Calculated densities of states near the Fermi level for crystals that contain titanium

For 16 crystals that contain titanium, densities of states near the Fermi level were calculated with PBEsol in FLEUR and are given in the table. The mean atomic mass was derived from the formula alone.

<table>
<tr><th>crystal</th><th>structure</th><th>DOS within 0.2 eV of the Fermi level (states/eV per atom)</th><th>mean atomic mass (u)</th></tr>
<tr><td>TiCr3Si4</td><td>R3</td><td>0.69</td><td>39.5</td></tr>
<tr><td>HfTiN</td><td>Pmn2_1</td><td>0.46</td><td>80.1</td></tr>
<tr><td>Ba2TiTaO6</td><td>P4/mmm</td><td>0.21</td><td>59.9</td></tr>
<tr><td>ZrTiNbN3</td><td>Imm2</td><td>0.39</td><td>45.7</td></tr>
<tr><td>Hf3TiN4</td><td>Cmmm</td><td>0.37</td><td>79.9</td></tr>
<tr><td>TiTaAl2</td><td>P4/mmm</td><td>0.68</td><td>70.7</td></tr>
<tr><td>Ti4CN3</td><td>C2/m</td><td>0.36</td><td>30.7</td></tr>
<tr><td>TiAlRu6</td><td>Pmm2</td><td>0.96</td><td>85.2</td></tr>
<tr><td>Ti3VC2N2</td><td>Cm</td><td>0.41</td><td>30.8</td></tr>
<tr><td>Ti2Al5Ni</td><td>P2</td><td>0.61</td><td>36.2</td></tr>
<tr><td>TiAl3Ni4</td><td>Im-3m</td><td>0.60</td><td>45.4</td></tr>
<tr><td>HfTi2C3</td><td>I4/mmm</td><td>0.14</td><td>51.7</td></tr>
<tr><td>TiNbSi4</td><td>Amm2</td><td>0.41</td><td>42.2</td></tr>
<tr><td>Hf3TiN4</td><td>Pm-3m</td><td>0.36</td><td>79.9</td></tr>
<tr><td>TiTaNb2N4</td><td>R-3m</td><td>0.42</td><td>58.8</td></tr>
<tr><td>TiSi2</td><td>Cmcm</td><td>0.26</td><td>34.7</td></tr>
</table>

In density of states near the Fermi level, the table spanned 0.14 states/eV per atom (HfTi2C3) to 0.96 states/eV per atom (TiAlRu6). No clear relation between mean atomic mass and density of states near the Fermi level was found in this table. A mean density of states near the Fermi level of 0.71 states/eV per atom was found for the 4 crystals that contain aluminium, and of 0.37 states/eV per atom for the others.